Maximum zone-centre phonon frequency without LO shift and minimum direct gap of crystals that contain calcium

For 12 crystals that contain calcium, we calculated the maximum zone-centre phonon frequency without LO shift and minimum direct gap with PBEsol as implemented in VASP. Not all crystals considered here are necessarily possible to make. Some exist only on paper, and calculations of this kind do not decide the question.

```
crystal                    max. phonon at Γ, no LO shift (cm⁻¹)  minimum direct gap (eV)
CaH2 (Pnma)                                                1141                     3.57
Ca2TiSiO6 (P4/mmm)                                          839                     2.43
CaHf2SnO6 (P4/mmm)                                          817                     2.81
CaBiAsO6 (P312)                                             644                     1.85
CaZrN2 (R-3m)                                               603                     0.98
Ca3PbO4 (C2/m)                                              450                     2.65
CaLi4Se2I2 (P4/mmm)                                         435                     2.32
CaTlF3 (cubic perovskite)                                   420                     4.33
Na2CaOF2 (P4/mmm)                                           399                     2.18
CaCdF4 (P4/mmm)                                             389                     4.28
Ca2CdSe2F2 (P-4m2)                                          328                     1.97
CaBr2 (fluorite)                                            128                     3.69
```

No consistent trend connects the maximum zone-centre phonon frequency without LO shift with the minimum direct gap in this table. Of all crystals listed, CaTlF3 has the largest minimum direct gap (4.33 eV), while CaZrN2 has the smallest minimum direct gap (0.98 eV).